### Point defects in crystals that contain silicon: change in volume per atom and distance to the site's neighbours

The table lists 10 point defects in crystals that contain silicon together with their change in volume per atom and distance to the site's neighbours, calculated with PBEsol in the unnamed plane-wave code.

| crystal | crystal structure | defect | change in volume (%) | mean distance to neighbours (Å) |
|---|---|---|---|---|
| CoPtSiGe | Pmc2_1 | Fe-doped, cell of 32 atoms | 0.0 | 2.54 |
| Si3Ge3SnC | Pmm2 | 16.7% Al | 1.0 | 2.14 |
| Sc5Si3 | P6_3/mcm | Hf-doped, cell of 48 atoms | -0.2 | 2.81 |
| ThOsSi3 | I4mm | 6.67% Ge | 0.6 | 2.61 |
| TiSi2 | P6_222 | Nb-doped, cell of 27 atoms | 0.5 | 2.68 |
| ZnSiP2 | I-42d | Ge-doped, cell of 32 atoms | 0.6 | 2.32 |
| VSiC2 | P3m1 | Ga-doped, cell of 48 atoms | 0.7 | 2.01 |
| UOs2Si2 | I4/mmm | Bi-doped, cell of 40 atoms | 2.1 | 2.63 |
| Si | C2/m | 3.12% Al | 0.7 | 2.43 |
| Mg2Si | antifluorite | Bi-doped, cell of 48 atoms | 1.5 | 2.94 |

Of all crystals listed, Bi-doped UOs2Si2 has the largest change in volume per atom (2.1 %) and Hf-doped Sc5Si3 the smallest (-0.2 %). No systematic dependence of the distance to the site's neighbours on the change in volume per atom can be discerned among the crystals listed.